### A table of defect formation energy and outward shift of the neighbours for aluminium vacancies in crystals that contain indium

The defect formation energy and outward shift of the neighbours given below for 8 aluminium vacancies in crystals that contain indium come from calculations with SevenNet-0 in SevenNet 0.13.0.

```
crystal    crystal structure                                                      defect  defect formation energy (eV)  mean outward shift of neighbours (Å)
Al3In2P5                 R3m                  Al vacancy (site 2 of 3), cell of 29 atoms                          3.85                                -0.257
Zr2Al3In3              P-4m2  Al vacancy (next to 4 Al, 4 In and 4 Zr), cell of 31 atoms                          0.92                                -0.006
Al3InN4                Pm-3m                                Al vacancy, cell of 31 atoms                          5.13                                 0.228
AlInP2                 P-4m2                                Al vacancy, cell of 31 atoms                          3.20                                -0.257
AlIn2P3                 P3m1                                Al vacancy, cell of 23 atoms                          3.44                                -0.223
Al2GaInN4                 Cm                  Al vacancy (site 4 of 4), cell of 31 atoms                          8.00                                 0.534
AlInO3                   R32                                Al vacancy, cell of 39 atoms                         10.86                                 0.260
Al2In5N7                  C2                                Al vacancy, cell of 27 atoms                          9.35                                 0.255
```

The outward shift of the neighbours tends to follow the defect formation energy, being larger for most crystals whose defect formation energy is higher. The Al vacancy in Al3In2P5 and the Al vacancy in Zr2Al3In3 run against this tendency. Although the defect formation energy of the Al vacancy in Al3In2P5 is higher, 3.85 eV as against 0.92 eV, its outward shift of the neighbours (-0.257 Å) is smaller than that of the Al vacancy in Zr2Al3In3 (-0.006 Å). Taken as a group, the 3 crystals that contain phosphorus average 3.50 eV in defect formation energy, against 6.85 eV for all other entries.